The maximum shift of a host atom, defect formation energy and outward shift of the neighbours of germanium vacancies

For 13 germanium vacancies, the table gives the maximum shift of a host atom, defect formation energy and outward shift of the neighbours as PBE calculations in the unnamed plane-wave code yield them.

| crystal | crystal structure | defect | max. shift of a host atom (Å) | defect formation energy (eV) | mean outward shift of neighbours (Å) |
|---|---|---|---|---|---|
| Ge3SnTe2Se2 | Pm | Ge vacancy (site 1 of 3), cell of 31 atoms | 0.2 | 0.67 | 0.22 |
| Ge | R-3 | Ge vacancy (site 1 of 2), cell of 31 atoms | 0.7 | 1.22 | -0.03 |
| GeSeS | – | Ge vacancy, sheet, cell of 47 atoms | 1.2 | 1.67 | -0.03 |
| LaCu2Ge2 | I4/mmm | Ge vacancy, cell of 24 atoms | 0.2 | 2.05 | -0.17 |
| GeC7 | P-43m | Ge vacancy, cell of 63 atoms | 0.1 | 2.40 | -0.07 |
| Si5Ge4Sn | Imm2 | Ge vacancy (next to 2 Ge and 2 Si), cell of 49 atoms | 0.6 | 2.79 | -0.39 |
| Cr3Fe3Ge2 | P-6m2 | Ge vacancy (site 1 of 2), cell of 23 atoms | 0.1 | 2.88 | -0.05 |
| K2GeAs2 | Ibam | Ge vacancy, cell of 29 atoms | 0.2 | 3.16 | 0.11 |
| SiGe | wurtzite | Ge vacancy, cell of 35 atoms | 0.3 | 3.21 | -0.26 |
| Ti9WGe6 | Amm2 | Ge vacancy (site 4 of 4), cell of 31 atoms | 0.3 | 3.49 | -0.11 |
| Ge2SiN4 | R3m | Ge vacancy (6-fold site), cell of 27 atoms | 0.2 | 6.66 | 0.12 |
| Si3Ge2SnN8 | Pm | Ge vacancy (site 2 of 2), cell of 27 atoms | 0.9 | 8.03 | 0.02 |
| GeSnO4 | P2_1/c | Ge vacancy, cell of 35 atoms | 0.3 | 11.17 | 0.12 |

At the top of the range in outward shift of the neighbours stands the Ge vacancy in Ge3SnTe2Se2 with 0.22 Å. At the bottom stands the Ge vacancy in Si5Ge4Sn with -0.39 Å. The defect formation energy and the outward shift of the neighbours show no clear relation in this table. The defect formation energy hardly separates the Ge vacancy in K2GeAs2 from the Ge vacancy in SiGe, at 3.16 eV and 3.21 eV, while the outward shift of the neighbours does, at 0.11 Å and -0.26 Å.

The defect energies refer to neutral defects, with atoms exchanged with the pure elements.